None of the values in this table are measured. The mean nearest-neighbour distance and c-axis product of resistivity and mean free path of these 6 crystals that contain platinum come from PBEsol calculations carried out in GPAW.

```
crystal  structure  mean nearest-neighbour distance (Å)  c-axis product of resistivity and mean free path (×10⁻¹⁶ Ω m²)
Al2CuPt       P3m1                               2.5375                                                           9.716
BaPtSb       P-6m2                               2.9373                                                          57.520
PtRh        P4/mmm                               2.7258                                                           3.141
Pt3Rh       P4/mmm                               2.7204                                                           4.167
NiPt       WC type                               2.6060                                                           6.056
TaPt        P4/mmm                               2.7928                                                           9.037
```

If we sort the table by mean nearest-neighbour distance, BaPtSb comes out on top with 2.9373 Å and Al2CuPt at the bottom with 2.5375 Å. Knowing the mean nearest-neighbour distance of a crystal here tells you little about its c-axis product of resistivity and mean free path.